Crystals of three elements: density and mean nearest-neighbour distance

With PBE in VASP 6.6.1, we calculate the density and mean nearest-neighbour distance of 12 crystals of three elements and list them below.

| crystal | density (g/cm³) | mean nearest-neighbour distance (Å) |
|---|---|---|
| SmFe2Sb2 (I4/mmm) | 7.7 | 2.7551 |
| MgZnO2 (Pmmn) | 5.1 | 2.1323 |
| In5Sb2As3 (Imm2) | 5.4 | 2.7136 |
| CuGeO2 (P4/nmm) | 4.8 | 2.0434 |
| TaAuO4 (P2/c) | 9.5 | 1.9668 |
| La2PdO4 (Cmce) | 7.0 | 2.2433 |
| Zn2CdS3 (R3) | 4.3 | 2.3900 |
| TaAgO3 (cubic perovskite) | 8.8 | 2.1634 |
| Zr3HfO8 (Cmmm) | 6.2 | 2.1048 |
| AgPtRh3 (R3m) | 13.5 | 2.7114 |
| ZrHf3O8 (P-1) | 9.2 | 2.0633 |
| V4HCl (P-1) | 5.5 | 2.1553 |

Across the table, the density and the mean nearest-neighbour distance vary without a clear pattern between them. We find the highest density for AgPtRh3, at 13.5 g/cm³, and the lowest density for Zn2CdS3, at 4.3 g/cm³.